### Sheets that contain iodine: band gap and energy above the bulk

Below are band gap and energy above the bulk of 6 sheets that contain iodine. All values were calculated in ABINIT with PBE+D3(BJ).

```
crystal           form  band gap (eV)  energy above the bulk (J/m²)
MgI2          4 layers          3.584                           0.2
PbI2          2 layers          2.462                           0.2
CdI2          2 layers          2.347                           0.2
BiSbS2I2  single layer          1.754                           0.6
InAgI4        2 layers          0.572                           0.3
Ce2TeI2       2 layers          0.000                           0.3
```

Where the band gap is larger, the energy above the bulk is mostly lower. The trend does not hold for BiSbS2I2 and Ce2TeI2. BiSbS2I2 has the larger band gap, 1.754 eV against 0.000 eV, but its energy above the bulk is higher, 0.6 J/m² against 0.3 J/m². MgI2 has the largest band gap (3.584 eV), Ce2TeI2 the smallest band gap (0.000 eV).